### Table: formation energy and mean nearest-neighbour distance for crystals that contain scandium

For 12 crystals that contain scandium, the formation energy and mean nearest-neighbour distance were computed with vdW-DF in SIESTA 5.4.2. The table shows them. Unlike the other columns, the mean atomic mass follows directly from the formula. Some of these crystals exist only on paper, and calculations like these do not tell whether all of them can be made.

| crystal | structure | formation energy (eV/atom) | mean atomic mass (u) | mean nearest-neighbour distance (Å) |
|---|---|---|---|---|
| ScTa5 | P-62m | 0.2754 | 158.28 | 2.961 |
| ScTi5 | P-62m | 0.0204 | 47.38 | 2.922 |
| ScHf5 | P-62m | -0.0176 | 156.23 | 3.149 |
| Sc4In3N7 | R-3m | -1.1558 | 44.45 | 2.311 |
| Sc4In3N7 | R3m | -1.1563 | 44.45 | 2.313 |
| ScN | rock salt | -2.2179 | 29.48 | 2.279 |
| ScNbPb2O6 | Amm2 | -2.5048 | 64.83 | 2.082 |
| ScTaPb2O6 | Amm2 | -2.5729 | 73.63 | 2.089 |
| ScAl2InO6 | Imm2 | -2.8746 | 30.97 | 1.963 |
| NaScO2 | I4_1/amd | -3.0394 | 24.99 | 2.150 |
| ScAl3O6 | R3 | -3.2760 | 22.19 | 1.912 |
| LaScO3 | I4/mcm | -3.7683 | 46.37 | 2.184 |

In most cases, the crystal with the larger mean nearest-neighbour distance also has the higher formation energy. LaScO3 and ScNbPb2O6 go against this. The mean nearest-neighbour distance of LaScO3 is larger (2.184 Å against 2.082 Å), but its formation energy is lower (-3.7683 eV/atom against -2.5048 eV/atom). Of the crystals in the table, ScHf5 has the largest mean nearest-neighbour distance, 3.149 Å, and ScAl3O6 the smallest mean nearest-neighbour distance, 1.912 Å.